### Volume per atom, density of states near the Fermi level and minimum optical phonon frequency of crystals of three elements

The table lists the volume per atom, density of states near the Fermi level and minimum optical phonon frequency of 10 crystals of three elements, as calculated with PBE in GPAW.

```
crystal	volume per atom (Å³)	DOS within 0.2 eV of the Fermi level (states/eV per atom)	min. optical phonon at Γ (cm⁻¹)
Ba2SbI (P4/mmm)	44.95	0.2	35
LiMgSn (P6_3/mmc)	22.20	0.4	-41
Mg2AgGe (F-43m)	19.57	0.5	69
Cd2AgAu (Heusler)	19.29	0.3	75
YPd2Si2 (I4/mmm)	17.26	0.5	103
Cu2AgSn (Heusler)	16.26	0.2	108
Li2CuSn (Heusler)	15.79	0.3	73
CoNiSi4 (P4/mmm)	13.06	0.2	173
Al2NiRh (P4/mmm)	12.93	0.4	144
WSiC2 (P-4m2)	11.95	0.7	192
```

The volume per atom is mostly smaller where the minimum optical phonon frequency is higher. This tendency is not followed by YPd2Si2 and Li2CuSn. Although YPd2Si2 has the higher minimum optical phonon frequency (103 cm⁻¹ against 73 cm⁻¹), its volume per atom is larger (17.26 Å³ against 15.79 Å³). The phonon frequencies are tabulated with imaginary values given a negative sign. Any such value is to be read as a sign that the structure cannot remain stable in this form.